Band gap, volume per atom and formation energy across crystals that contain magnesium

revTPSS calculations in VASP 6.6.1 gave the band gap, volume per atom and formation energy listed here for 6 crystals that contain magnesium. Mean atomic masses come from the formulas, not from the calculations.

```
crystal       structure  mean atomic mass (u)  band gap (eV)  volume per atom (Å³)  formation energy (eV/atom)
Mg2ZnCdS2O2          Pm                  40.3          1.401                17.178                     -1.4316
Mg2TeS               Cm                  52.1          2.202                27.878                     -1.1496
Mg4HfSi2SnN8         P1                  35.2          2.546                12.335                     -1.0407
Mg4ZrSi2SnN8         P1                  29.7          2.494                12.398                     -1.0233
SrCaMg4Sb4         C2/m                  71.2          0.918                29.396                     -0.7716
Mg6SiTe2C         Fm-3m                  44.1          0.764                21.312                     -0.3282
```

The volume per atom ranges from 12.335 Å³ for Mg4HfSi2SnN8 to 29.396 Å³ for SrCaMg4Sb4. Where the volume per atom is larger, the mean atomic mass is usually higher too. Compare Mg4ZrSi2SnN8 and Mg4HfSi2SnN8: the volume per atom of Mg4ZrSi2SnN8 is larger (12.398 Å³ against 12.335 Å³), but its mean atomic mass is lower (29.7 u against 35.2 u). Mean volume per atom: 15.348 Å³ for the 3 crystals that contain silicon, 24.817 Å³ for the others.